Calculated with vdW-DF in SIESTA, the work function and density of states near the Fermi level of 6 films that contain palladium are collected in the table below. All geometries come from an earlier relaxation with PBEsol.

```
crystal,crystal structure,film,work function (eV),DOS within 0.2 eV of the Fermi level (states/eV per atom)
Ni2Pd(001),C2/c,8.4 Å,5.00,1.6
Fe3Pd(111),Cu3Au type,6.4 Å,4.63,1.3
Co2Pd(100),Immm,6.5 Å,4.14,1.1
Fe2PdPt(110),Pmmm,6.5 Å,4.85,0.8
CaPd2As2(100),I4/mmm,4.3 Å,4.04,0.5
PdSi(001),Pmmn,10.0 Å,3.92,0.2
```

At the top of the density of states near the Fermi level range sits Ni2Pd(001) with 1.6 states/eV per atom. At the bottom is PdSi(001) with 0.2 states/eV per atom. Where density of states near the Fermi level is higher, work function is usually larger too. Compare Fe3Pd(111) with Fe2PdPt(110). The density of states near the Fermi level of Fe3Pd(111) is higher (1.3 states/eV per atom against 0.8 states/eV per atom), yet its work function (4.63 eV) is smaller than that of Fe2PdPt(110) (4.85 eV).